**Calculated effective electron mass, band gap and effective hole mass across crystals of space group C2/m**

Below are calculated effective electron mass, band gap and effective hole mass for 15 crystals of space group C2/m. The calculations used PBE and ran in SIESTA. A separate method, PBEsol, was used earlier to relax the crystal structures.

```
crystal     electron mass (mₑ)  band gap (eV)  hole mass (mₑ)
YAlInN3                   0.17          1.549           0.603
SiSn3O8                   0.22          1.214           1.539
Sc5Al2N7                  0.28          0.335           0.403
Sc4GaN5                   0.30          0.409           0.438
Sc5InN6                   0.31          0.490           0.477
Sc3GaN4                   0.33          0.561           0.466
MgSiO3                    0.43          4.545           2.574
Sc3InN4                   0.47          0.961           0.580
Sc3Ga2N5                  0.48          1.115           0.460
YAl6GaN8                  0.51          2.733           0.516
Sc2Al2InN5                0.55          1.757           0.588
ScAl6GaN8                 0.64          2.636           0.555
Al4CdSnO8                 0.79          0.604           1.383
HfSi3O8                   0.86          3.398           1.520
La4SeSO4                  0.89          2.687           1.149
```

At the top for effective hole mass stands MgSiO3, with 2.574 mₑ. At the bottom stands Sc5Al2N7, with 0.403 mₑ. Crystals with a larger effective hole mass mostly have a larger band gap as well. The rule is not strict, though. The tendency does not hold for Al4CdSnO8 and YAl6GaN8. With 1.383 mₑ against 0.516 mₑ, Al4CdSnO8 has the larger effective hole mass, but with 0.604 eV against 2.733 eV, its band gap is smaller. SiSn3O8 breaks the pattern too when set beside ScAl6GaN8. It has the larger effective hole mass of the two, 1.539 mₑ against 0.555 mₑ. Its band gap of 1.214 eV is still smaller than the 2.636 eV found for ScAl6GaN8. 3 crystals in the table contain silicon. Their mean effective hole mass is 1.878 mₑ. For the rest, it is 0.635 mₑ.